Worked example: transverse speed of sound, bulk modulus, mean nearest-neighbour distance and shear modulus of crystals of two elements

Here we look at 7 crystals of two elements. Their transverse speed of sound, bulk modulus, mean nearest-neighbour distance and shear modulus were calculated with vdW-DF-cx, using SIESTA 5.4.2, and are collected in the table.

```
crystal,structure,transverse speed of sound (km/s),bulk modulus (GPa),mean nearest-neighbour distance (Å),shear modulus (GPa)
PbSe,NiAs type,1.74,51.18,3.1022,24
InSe,NiAs type,1.99,51.66,2.9622,25
InAs,rock salt,2.03,67.58,2.8540,28
CdS,P6_3mc,1.80,66.44,2.5247,16
ZnO,wurtzite,2.51,147.09,1.9844,35
AlN,wurtzite,6.11,197.60,1.9002,120
SiC,P6_3mc,7.72,218.41,1.8985,188
```

In this set, no crystal has a mean nearest-neighbour distance above that of PbSe (3.1022 Å), and none has one below that of SiC (1.8985 Å). Here the mean nearest-neighbour distance and the bulk modulus tend to move in opposite directions. Check InAs and CdS for yourself. InAs has the larger mean nearest-neighbour distance (2.8540 Å, against 2.5247 Å for CdS), yet its bulk modulus (67.58 GPa) is higher than that of CdS (66.44 GPa).